Crystals of four elements: maximum atomic spin moment and formation energy

Using PBE in VASP, I worked out the maximum atomic spin moment and formation energy for 10 crystals of four elements, and these calculated values make up the table below.

```
crystal,structure,max. spin moment of an atom (μB),formation energy (eV/atom)
LaGdTeO2,P3m1,6.76,-2.89
Mn2ZnCoF8,P2/m,4.58,-2.18
TiRu2GeO8,Immm,0.74,-1.59
MnZnTeO,P3m1,4.43,-0.60
YMn2Ge2C,P4/mmm,0.67,-0.39
Ca2MnSi2Ge,Fddd,3.25,-0.33
LaCo3Rh3Sn4,P-6m2,0.52,-0.25
Co10B4TeC,I422,0.43,-0.05
Mg4Mn12Ga12Cd,I-43m,3.11,0.00
V10CoBiSb4,I422,0.29,0.03
```

Crystals whose maximum atomic spin moment is larger mostly turn out to have a lower formation energy. Ca2MnSi2Ge goes against this. Its maximum atomic spin moment is larger than that of TiRu2GeO8 (3.25 μB against 0.74 μB), yet its formation energy is higher (−0.33 eV/atom against −1.59 eV/atom). The maximum atomic spin moment ranges from 0.29 μB for V10CoBiSb4 up to 6.76 μB for LaGdTeO2. These results do not show whether all of the crystals can be made in practice, and some of them have only been proposed on paper.